# Calculated band gap and effective electron mass for crystals that contain sulfur

We calculated the band gap and effective electron mass of 6 crystals that contain sulfur with r2SCAN+rVV10, using VASP 6.6.1. The table collects the results. Structure relaxation was done separately, with PBE+D3(BJ). Mean atomic mass is given for reference. It is determined by the formula, not computed.

| crystal | structure | band gap (eV) | electron mass (mₑ) | mean atomic mass (u) |
|---|---|---|---|---|
| WSeS | P6_3mc | 0.902 | 0.462 | 98.29 |
| Sb8TeSe4S7 | Pm | 0.913 | 0.332 | 82.10 |
| As4Te3S3 | R3m | 0.350 | 0.218 | 77.87 |
| ZrPtS4 | C2/m | 0.592 | 0.391 | 69.09 |
| BeSnS2 | Cm | 1.555 | 0.465 | 47.96 |
| Al2SeS | P-6m2 | 1.484 | 0.500 | 41.25 |

Crystals with a larger band gap mostly have a larger effective electron mass too. WSeS and Sb8TeSe4S7 are one counterexample. The band gap of Sb8TeSe4S7 (0.913 eV) is larger than that of WSeS (0.902 eV), but the effective electron mass of Sb8TeSe4S7 (0.332 mₑ) is smaller than that of WSeS (0.462 mₑ).